For this part of the report, 15 crystals that contain iodine were calculated with PBE in GPAW 26.7.0, and their formation energy and band gap are given in the table. The mean atomic mass in the table was not a result of the calculations but followed directly from the formula of each crystal.

| crystal | formation energy (eV/atom) | band gap (eV) | mean atomic mass (u) |
|---|---|---|---|
| Co2PI (P-6m2) | 0.06 | 0.0 | 68.9 |
| MnCoPI (P3m1) | −0.03 | 0.0 | 67.9 |
| MnCdAsI (P3m1) | −0.06 | 0.0 | 92.3 |
| GaTlBiI (P6_3mc) | −0.06 | 0.0 | 152.5 |
| PdPtAsI (P3m1) | −0.08 | 0.0 | 125.8 |
| NbAsI (Cm) | −0.24 | 0.0 | 98.2 |
| LiCuAgTeS3I (P1) | −0.35 | 1.0 | 66.1 |
| In4Tl4IBr4Cl3 (I4mm) | −0.81 | 1.7 | 114.4 |
| Na2SnPbI6 (P4/m) | −0.87 | 1.1 | 113.3 |
| ZnTl2ICl3 (P2_1) | −1.04 | 3.5 | 101.1 |
| Cs2SnPbI6 (Pmn2_1) | −1.14 | 2.2 | 135.3 |
| NaI (rock salt) | −1.39 | 3.6 | 74.9 |
| Cs2LiLaI6 (Fm-3m) | −1.63 | 3.0 | 117.3 |
| K2ICl (P4/mmm) | −1.76 | 4.2 | 60.1 |
| SrI2 (Pnma) | −1.86 | 3.8 | 113.8 |

I found that a larger band gap usually went together with a lower formation energy. The trend was broken by In4Tl4IBr4Cl3 and Na2SnPbI6: although the band gap of In4Tl4IBr4Cl3 (1.7 eV) was larger than that of Na2SnPbI6 (1.1 eV), its formation energy (−0.81 eV/atom) was higher than that of Na2SnPbI6 (−0.87 eV/atom).